Below are the surface energy, band gap, electron affinity and ionisation energy of 13 films that contain chlorine. All values come from PBE calculations run in GPAW.

```
crystal             crystal structure    film  surface energy (J/m²)  band gap (eV)  electron affinity (eV)  ionisation energy (eV)
InAuAsCl(100)                  Pmn2_1   6.1 Å                   -0.1          0.690                    5.73                   6.418
K2PdCl6(111)                    Fm-3m  17.2 Å                    0.1          1.248                    5.60                   6.851
Cs2PbCl6(111)                   Fm-3m  12.5 Å                    0.1          1.584                    5.37                   6.954
CsKPtBr3Cl3(11-20)                R3m   3.7 Å                    0.1          1.998                    4.50                   6.501
Na3Ag2Cl5(100)                   C2/m   5.7 Å                    0.4          2.324                    3.85                   6.172
AlCuNCl(11-20)                   P3m1   9.7 Å                    0.7          1.358                    3.79                   5.147
CuAgCl2(11-20)                   P3m1   3.9 Å                    0.0          1.416                    3.73                   5.150
CuCl(110)                 zinc blende   7.7 Å                    0.0          1.716                    3.56                   5.280
GaAgSbCl(11-20)                   R3m   4.4 Å                    0.2          2.051                    3.44                   5.486
Na4MgTe2Cl2(100)               I4/mmm  11.8 Å                    0.1          1.425                    2.88                   4.304
BaCl2(111)                   fluorite  12.8 Å                    0.2          5.309                    1.79                   7.103
Cs2BrCl(010)                     C2/m   5.1 Å                    0.1          4.092                    1.38                   5.476
BaClF(100)                     P4/nmm   6.6 Å                    0.4          4.703                    1.27                   5.978
```

There is a tendency for a larger band gap to come with a smaller electron affinity, with some exceptions. The trend does not hold for Na3Ag2Cl5(100) and Na4MgTe2Cl2(100). The band gap is 2.324 eV for Na3Ag2Cl5(100) and 1.425 eV for Na4MgTe2Cl2(100), while the electron affinity is 3.85 eV for Na3Ag2Cl5(100), which is larger than the 2.88 eV of Na4MgTe2Cl2(100).